## Calculated mean nearest-neighbour distance and minimum direct gap of crystals of space group R-3m that contain nitrogen

For 6 crystals of space group R-3m that contain nitrogen, the table gives the mean nearest-neighbour distance and minimum direct gap as calculated with PBE+D3(BJ) in CP2K 2026.2. The column of mean atomic mass is derived from the formula and is not a result of the calculations.

| crystal | mean nearest-neighbour distance (Å) | minimum direct gap (eV) | mean atomic mass (u) |
|---|---|---|---|
| Ba2BrN | 2.9585 | 1.053 | 92.14 |
| Sr2IN | 2.8464 | 1.911 | 79.04 |
| Sr2BrN | 2.7782 | 1.929 | 67.29 |
| Sr2NF | 2.6188 | 1.677 | 52.06 |
| Ca2BrN | 2.5984 | 2.349 | 43.52 |
| MgSiN2 | 1.9838 | 5.118 | 20.10 |

The sequence of the crystals is the same whether one sorts by the mean atomic mass or by the mean nearest-neighbour distance. The mean nearest-neighbour distance increases at every step along Ca2BrN 2.5984 Å, Sr2BrN 2.7782 Å, Ba2BrN 2.9585 Å, where only one element changes down a group.